## Calculated gap between filled and empty levels, distance to the site's neighbours and substitution energy of tin-doped crystals that contain silicon

For 18 tin-doped crystals that contain silicon, the gap between filled and empty levels, distance to the site's neighbours and substitution energy were calculated with PBEsol, using VASP 6.6.1. The results are given in the table below.

```
crystal,crystal structure,defect,gap between filled and empty levels (eV),mean distance to neighbours (Å),substitution energy (eV)
Be2SiGeP4,I-4,"Sn-doped, cell of 32 atoms",0.000,2.4664,2.139
Sc2Si2O7,Fd-3m,"Sn-doped, cell of 44 atoms",0.000,2.0962,6.989
ZrSiS,P4/nmm,"Sn-doped, −2.4% biaxial strain in the (001) plane, cell of 24 atoms",0.000,2.8106,5.141
HfPdSi,Pnma,"Sn-doped, cell of 24 atoms",0.000,2.7568,1.502
Al2SiO5,Pnnm,"Sn-doped, cell of 32 atoms",0.000,2.1900,6.198
ZrTiPt2Si2,Pmn2_1,"Sn-doped, cell of 24 atoms",0.000,2.7375,1.761
SiGe,R-3m,"Sn-doped, cell of 32 atoms",0.142,2.5482,0.462
Si7Ge,P3m1,"Sn-doped, cell of 32 atoms",0.204,2.5066,0.639
Si4Ge,R3m,"Sn-doped, cell of 30 atoms",0.362,2.5327,0.529
Si,diamond,"Sn-doped, cell of 54 atoms",0.423,2.5179,0.626
SiB3,Imma,"Sn-doped, cell of 32 atoms",1.023,2.1730,0.956
Zn2SiGeP4,I-4,"Sn-doped, cell of 32 atoms",1.071,2.4752,0.746
Zn2SiO4,I-42d,"Sn-doped, cell of 28 atoms",2.047,1.9584,4.628
Si3Ge3N8,P3,"Sn-doped, cell of 28 atoms",3.038,1.9983,1.397
HfSiO4,I4_1/amd,"Sn-doped, cell of 36 atoms",3.282,2.1934,6.691
Ba2SiO4,Pnma,"Sn-doped, cell of 28 atoms",3.413,1.9483,5.691
SiO2,P6_322,"Sn-doped, cell of 36 atoms",3.975,1.9215,4.828
BaAl2Si2O8,P-3,"Sn-doped, cell of 39 atoms",3.981,1.9304,5.302
```

The distance to the site's neighbours and the gap between filled and empty levels mostly move in opposite directions. A crystal with a larger distance to the site's neighbours usually has a smaller gap between filled and empty levels. Compare Sn-doped Si and Sn-doped Sc2Si2O7: the distance to the site's neighbours is larger for Sn-doped Si (2.5179 Å as opposed to 2.0962 Å), yet the gap between filled and empty levels of Sn-doped Si is larger, at 0.423 eV against 0.000 eV. Another exception is Sn-doped Si4Ge compared with Sn-doped Al2SiO5. The distance to the site's neighbours of Sn-doped Si4Ge is larger, at 2.5327 Å versus 2.1900 Å, but its gap between filled and empty levels (0.362 eV) is larger than that of Sn-doped Al2SiO5 (0.000 eV). Two crystals with nearly equal distance to the site's neighbours are Sn-doped SiB3 (2.1730 Å) and Sn-doped HfSiO4 (2.1934 Å). Their gap between filled and empty levels still differs clearly: 1.023 eV for Sn-doped SiB3, 3.282 eV for Sn-doped HfSiO4. The energies listed assume neutral defects and atoms exchanged with the pure elements.